### Maximum atomic spin moment, gap between filled and empty levels and maximum shift of a host atom of point defects in crystals that contain oxygen

The table below lists the maximum atomic spin moment, gap between filled and empty levels and maximum shift of a host atom of 10 point defects in crystals that contain oxygen, all calculated with r2SCAN in VASP 6.6.1.

```
crystal    crystal structure                                             defect  max. spin moment of an atom (μB)  gap between filled and empty levels (eV)  max. shift of a host atom (Å)
BiFeO3                   R3c                       Fe vacancy, cell of 29 atoms                              3.96                                      0.00                            0.3
MgV2O6                  C2/m                        V vacancy, cell of 26 atoms                              0.83                                      0.00                            0.8
ZrHfO4                I4_1/a                       Zr vacancy, cell of 23 atoms                              0.67                                      0.75                            0.2
AlGaO3                   R32                       Ga vacancy, cell of 39 atoms                              0.54                                      0.31                            0.4
MgZn2O3                   R3         Mg vacancy (site 1 of 2), cell of 23 atoms                              0.33                                      0.00                            0.2
Al2SiO5                  P-1  Al-on-Si antisite (site 1 of 2), cell of 32 atoms                              0.29                                      0.00                            0.1
Si2N2O                Cmc2_1                        N vacancy, cell of 29 atoms                              0.19                                      1.36                            0.3
Na2MgC2O6                R-3                       Mg vacancy, cell of 43 atoms                              0.13                                      0.00                            0.2
Na2MoO4               spinel                       Na vacancy, cell of 27 atoms                              0.11                                      0.00                            0.1
TaAgO3                  R-3c                       Ag vacancy, cell of 39 atoms                              0.10                                      0.00                            0.0
```

At the top end of the maximum shift of a host atom range sits the V vacancy in MgV2O6 with 0.8 Å, and at the bottom end sits the Ag vacancy in TaAgO3 with 0.0 Å. Crystals with a larger maximum atomic spin moment tend to have a larger maximum shift of a host atom as well, though there are exceptions.

Counterexample: the Zr vacancy in ZrHfO4, maximum atomic spin moment 0.67 μB, maximum shift of a host atom 0.2 Å, against the N vacancy in Si2N2O, maximum atomic spin moment 0.19 μB, maximum shift of a host atom 0.3 Å. The maximum atomic spin moment is larger for the Zr vacancy in ZrHfO4, the maximum shift of a host atom smaller. The Al-on-Si antisite in Al2SiO5 and the Mg vacancy in Na2MgC2O6 are another exception: the Al-on-Si antisite in Al2SiO5 has the larger maximum atomic spin moment (0.29 μB against 0.13 μB), yet its maximum shift of a host atom is smaller (0.1 Å against 0.2 Å). Splitting the table, the 3 entries that contain magnesium come out at a mean maximum shift of a host atom of 0.4 Å, compared with 0.2 Å for the remainder.